## Crystals that contain lutetium: band gaps

The table lists the band gaps of 8 crystals that contain lutetium, calculated with revPBE in GPAW 26.7.0. The crystal structures were relaxed beforehand with PBEsol, a different method from the one used for these values. Unlike the other columns, the mean atomic mass is obtained directly from the formula and not from the calculations.

| crystal | mean atomic mass (u) | band gap (eV) |
|---|---|---|
| LaLuO3 (P3m1) | 72 | 4.2 |
| LuYAl2O6 (P-3m1) | 41 | 3.7 |
| LuScGa2O6 (P-3m1) | 46 | 2.7 |
| LuGa2BiO6 (P-3m1) | 62 | 1.8 |
| LuCuPI (P3m1) | 99 | 1.5 |
| Lu2BiP (R-3m) | 147 | 0.0 |
| LuNbO2 (R-3m) | 75 | 0.0 |
| LuCuBiI (P3m1) | 144 | 0.0 |

The 5 crystals in the table that contain oxygen differ in mean band gap from the others: 2.5 eV compared with 0.5 eV. A higher mean atomic mass tends to accompany a smaller band gap, though not in every case. Although LaLuO3 has a higher mean atomic mass than LuScGa2O6 (72 u and 46 u), its band gap of 4.2 eV is larger than the 2.7 eV of LuScGa2O6.

Band gaps calculated with revPBE are usually smaller than measured values. Such results leave open whether every crystal listed can be synthesized. Several are hypothetical structures.